Crystals of space group P4/nmm and their elastic constant C44, maximum zone-centre phonon frequency without LO shift, elastic constant C13 and elastic constant C11

We worked through 8 crystals of space group P4/nmm in the unnamed plane-wave code, computing the elastic constant C44, maximum zone-centre phonon frequency without LO shift, elastic constant C13 and elastic constant C11 of each with PBE, and the results went into the table below.

<table>
<tr><th>crystal</th><th>C44 (GPa)</th><th>max. phonon at Γ, no LO shift (cm⁻¹)</th><th>C13 (GPa)</th><th>C11 (GPa)</th></tr>
<tr><td>TaNbN</td><td>88.5</td><td>560.3</td><td>182.5</td><td>427.05</td></tr>
<tr><td>ZrIrP2</td><td>72.5</td><td>356.9</td><td>96.6</td><td>192.81</td></tr>
<tr><td>HfTaN</td><td>53.0</td><td>491.8</td><td>145.4</td><td>354.09</td></tr>
<tr><td>ZrSnTe</td><td>52.0</td><td>205.4</td><td>43.6</td><td>138.31</td></tr>
<tr><td>ZrGeTe</td><td>46.8</td><td>227.1</td><td>38.4</td><td>162.86</td></tr>
<tr><td>LaHS</td><td>44.1</td><td>968.4</td><td>52.0</td><td>144.22</td></tr>
<tr><td>LaAgBiSb</td><td>31.8</td><td>138.8</td><td>42.1</td><td>102.90</td></tr>
<tr><td>LaClO</td><td>27.2</td><td>447.2</td><td>49.4</td><td>129.44</td></tr>
</table>

Crystals whose elastic constant C13 was higher usually had a maximum zone-centre phonon frequency without LO shift that was higher as well, with some exceptions. Take HfTaN and LaHS. HfTaN had a higher elastic constant C13 (145.4 GPa vs. 52.0 GPa) but a lower maximum zone-centre phonon frequency without LO shift (491.8 cm⁻¹ vs. 968.4 cm⁻¹), which went against the trend.